### Band gaps of crystals that contain indium

Calculated values only: band gaps of 12 crystals that contain indium, obtained with VASP 6.6.1 at the HSE06 level. Before these calculations, all structures had been relaxed using PBEsol. The column for mean atomic mass is taken from the formula of each crystal.

| crystal | structure | mean atomic mass (u) | band gap (eV) |
|---|---|---|---|
| In4SbN3 | P-43m | 77.9 | 0.00 |
| AlGaIn4P6 | Cm | 61.8 | 1.91 |
| Al5In2Sb7 | I-4m2 | 86.9 | 1.65 |
| Cs2AlInBrCl5 | I4mm | 66.5 | 3.25 |
| Al3InO6 | R3 | 29.2 | 5.46 |
| Al2In3P5 | I-4m2 | 55.3 | 2.07 |
| CaGaInTe4 | I-4 | 105.0 | 1.27 |
| Al3InAs2P2 | P3m1 | 50.9 | 1.58 |
| AlInO3 | P6_3/mmc | 38.0 | 4.02 |
| LaSc2InO6 | R3 | 44.0 | 4.80 |
| Ga5InAs5N | P3m1 | 71.0 | 0.00 |
| YInO3 | R32 | 50.3 | 4.19 |

Averaged over the 4 crystals that contain oxygen, the band gap is 4.62 eV, against 1.47 eV for the rest. In general, the mean atomic mass falls as the band gap rises, with a few departures. Not every pair fits. Cs2AlInBrCl5 has 3.25 eV for the band gap and Al3InAs2P2 has 1.58 eV, but the mean atomic mass of Cs2AlInBrCl5 (66.5 u) is higher than that of Al3InAs2P2 (50.9 u). Caution: being calculated does not mean a crystal can be made. Some in this list exist only on paper.